What follows is a table of 6 crystals of space group I-4m2. The formation energy and effective hole mass in it were calculated at the r2SCAN+D3(BJ)-ATM level with the unnamed plane-wave code.

\begin{tabular}{lrr}
\hline
crystal & formation energy (eV/atom) & hole mass (mₑ) \\
\hline
AlGa5In2As8 & -0.43 & 0.124 \\
YTaSi2O8 & -3.25 & 2.481 \\
Al5GaIn2As8 & -0.52 & 0.225 \\
SiGeSn2O8 & -2.03 & 2.723 \\
LaTaSiGeO8 & -2.82 & 1.217 \\
LaTaSi2O8 & -3.11 & 1.239 \\
\hline
\end{tabular}

On the whole, effective hole mass and formation energy move in opposite directions here. Where the effective hole mass is larger, the formation energy is usually lower. For SiGeSn2O8 and LaTaSi2O8, the effective hole mass is 2.723 mₑ and 1.239 mₑ, and the formation energy is -2.03 eV/atom and -3.11 eV/atom. Here the crystal with the larger effective hole mass has the higher formation energy, against the tendency. In this set, AlGa5In2As8 has the highest formation energy, -0.43 eV/atom, and YTaSi2O8 the lowest, -3.25 eV/atom.